Calculated values of maximum shift of a host atom, outward shift of the neighbours and defect formation energy across gallium vacancies

This table summarises the maximum shift of a host atom, outward shift of the neighbours and defect formation energy of 13 gallium vacancies. Each value comes from a MACE-MPA-0+D3(BJ) calculation run in MACE 0.3.16.

| crystal | crystal structure | defect | max. shift of a host atom (Å) | mean outward shift of neighbours (Å) | defect formation energy (eV) |
|---|---|---|---|---|---|
| Ga3InSe4 | P3m1 | Ga vacancy (site 2 of 3), cell of 31 atoms | 1.2 | -0.6 | 1.97 |
| GaSe | P-6m2 | Ga vacancy (site 1 of 2), cell of 31 atoms | 1.2 | -0.6 | 1.27 |
| Ga5As4P | R3m | Ga vacancy (site 4 of 5), cell of 29 atoms | 0.3 | -0.3 | 2.76 |
| GaAs | zinc blende | Ga vacancy, cell of 31 atoms | 0.3 | -0.3 | 2.25 |
| Al2Ga3AsP4 | Imm2 | Ga vacancy (next to 1 As and 3 P), cell of 29 atoms | 0.4 | -0.2 | 3.07 |
| Ga4InP5 | Imm2 | Ga vacancy (site 1 of 2), cell of 29 atoms | 0.2 | -0.2 | 2.77 |
| Ga4TeSe2S | P3m1 | Ga vacancy (site 2 of 4), cell of 31 atoms | 1.7 | -0.1 | 1.25 |
| GaInP2 | P3m1 | Ga vacancy (site 2 of 3), cell of 35 atoms | 0.3 | -0.1 | 3.20 |
| GaAlN2 | Pm | Ga vacancy (site 4 of 4), cell of 31 atoms | 0.2 | 0.1 | 6.91 |
| AlGaCu2O4 | P2/m | Ga vacancy, cell of 31 atoms | 0.2 | 0.2 | 5.32 |
| AlGa2InO6 | R3 | Ga vacancy (site 2 of 2), cell of 39 atoms | 0.3 | 0.2 | 8.61 |
| Mg2AlGa3O8 | Cm | Ga vacancy (4-fold site), cell of 27 atoms | 0.3 | 0.2 | 9.16 |
| Al2Ga3InN6 | P3m1 | Ga vacancy (site 2 of 3), cell of 35 atoms | 0.3 | 0.3 | 6.97 |

Sorting the table by outward shift of the neighbours shows the defect formation energy generally increasing as well, with some exceptions. The tendency does not hold for the Ga vacancy in Ga4TeSe2S and the Ga vacancy in Ga5As4P. The outward shift of the neighbours is -0.1 Å for the Ga vacancy in Ga4TeSe2S and -0.3 Å for the Ga vacancy in Ga5As4P, while the defect formation energy is 1.25 eV and 2.76 eV respectively, so the defect formation energy of the Ga vacancy in Ga4TeSe2S is lower. A second departure from the trend is found for the Ga vacancy in Al2Ga3InN6 and the Ga vacancy in Mg2AlGa3O8. Although the outward shift of the neighbours of the Ga vacancy in Al2Ga3InN6 is larger (0.3 Å compared with 0.2 Å), its defect formation energy is lower, at 6.97 eV against 9.16 eV for the Ga vacancy in Mg2AlGa3O8. At 9.16 eV, the defect formation energy of the Ga vacancy in Mg2AlGa3O8 is the highest in the set. At the other end, the Ga vacancy in Ga4TeSe2S has a defect formation energy of 1.25 eV.

The energies below are for neutral defects, taking the pure elements as the source and sink of the exchanged atoms.